Density of states near the Fermi level and work function computed for a set of films with (010) faces that contain silicon

The values of density of states near the Fermi level and work function shown here for 11 films with (010) faces that contain silicon were obtained from calculations with r2SCAN, run in GPAW. The calculations start from structures that had previously been relaxed with PBE.

| crystal | crystal structure | film | DOS within 0.2 eV of the Fermi level (states/eV per atom) | work function (eV) |
|---|---|---|---|---|
| Co2CuAuSi4(010) | – | 12 Å, Au at the surface | 0.482 | 4.221 |
| TiVSi4(010) | P2/c | 16.9 Å | 0.597 | 3.823 |
| CoCuSi2(010) | – | 12 Å, Cu at the surface | 0.467 | 3.973 |
| TiSi(010) | – | 8 Å, Ti at the surface | 0.763 | 3.557 |
| TiIrSi2(010) | Pmc2_1 | 14.0 Å | 0.568 | 4.750 |
| NbWSi4(010) | – | 12 Å, Si at the surface | 0.375 | 4.365 |
| TiTaSi2(010) | – | 8 Å, Ta at the surface | 0.610 | 3.908 |
| Ni2SiGe(010) | Pmc2_1 | 17.3 Å | 0.418 | 4.378 |
| HfTiSi2(010) | P2_1/m | 3.7 Å | 0.585 | 4.196 |
| Ni2PtIrSi4(010) | – | 12 Å, Ir at the surface | 0.343 | 4.795 |
| Nb3W3Si8As4(010) | – | 12 Å, As at the surface | 0.348 | 4.852 |

The highest density of states near the Fermi level in the table belongs to TiSi(010) (0.763 states/eV per atom), the lowest to Ni2PtIrSi4(010) (0.343 states/eV per atom). In most pairs of crystals, the one with the higher density of states near the Fermi level has the smaller work function. A departure from this pattern is seen for TiIrSi2(010) and CoCuSi2(010). Their densities of states near the Fermi level are 0.568 states/eV per atom and 0.467 states/eV per atom, so TiIrSi2(010) has the higher density of states near the Fermi level, but the work functions are 4.750 eV and 3.973 eV, so the work function of TiIrSi2(010) is larger. The mean density of states near the Fermi level is 0.625 states/eV per atom for the 5 crystals that contain titanium and 0.405 states/eV per atom for all other entries.